Crystals of four elements compared by elastic constant C44 and mean nearest-neighbour distance

The table lists the elastic constant C44 and mean nearest-neighbour distance of 13 crystals of four elements, all calculated with SevenNet-0 in SevenNet 0.13.0.

```
crystal             C44 (GPa)  mean nearest-neighbour distance (Å)
LaLuY2O6 (P3m1)            61                                2.308
Ti4CrFe2Co (R3m)           54                                2.541
Ba3Ti2SnO9 (P-3m1)         90                                2.186
La2VAlO6 (P4/mmm)          41                                2.068
CoCuPtRu (P4mm)            67                                2.553
K2NbVO6 (P4/mmm)           83                                2.112
Hf3Mo3C2N4 (P-3m1)         76                                2.248
TiZnCu2Se4 (I-42m)         20                                2.444
BaHfAl2O6 (P4/mmm)         92                                2.008
Hf5AlSiC3 (R3m)            76                                2.397
Sr2TiPbO6 (P4mm)           43                                2.090
La2LuScO6 (P3m1)           42                                2.238
Ga5SbP2N2 (R3m)            14                                2.170
```

No crystal in the table exceeds the elastic constant C44 of BaHfAl2O6, and none falls below that of Ga5SbP2N2. Across the table, the elastic constant C44 and the mean nearest-neighbour distance vary without a clear connection. Crystals that contain hafnium (3 in the table) reach a mean elastic constant C44 of 81 GPa, compared with 52 GPa for the rest.